### Table of mean nearest-neighbour distance and density: crystals that contain sulfur

Below are the mean nearest-neighbour distance and density of 10 crystals that contain sulfur, as calculated using LDA in SIESTA.

```
crystal    structure  mean nearest-neighbour distance (Å)  density (g/cm³)
PbS        rock salt                                2.940             7.81
PbSeS           Ima2                                2.533             7.22
Sb4Te3S3         R3m                                2.878             5.94
SnS              R3m                                2.857             5.37
Ge2TeS            Pm                                2.590             5.36
TiMoSeS3        P3m1                                2.420             4.97
CsRbW4S12      F-43m                                2.491             4.76
ZrS2        P6_3/mmc                                2.557             4.15
Mg3Se2S       Cmc2_1                                2.481             2.95
MgZnS2          R-3m                                2.228             2.89
```

The highest density belongs to PbS (7.81 g/cm³) and the lowest to MgZnS2 (2.89 g/cm³). On the whole, crystals with a higher density also have a larger mean nearest-neighbour distance. PbSeS and SnS are an exception: the density of PbSeS is higher (7.22 g/cm³ against 5.37 g/cm³), but its mean nearest-neighbour distance of 2.533 Å is smaller than that of SnS (2.857 Å). Densities from LDA are usually a little high, as the volumes it gives are slightly smaller than measured.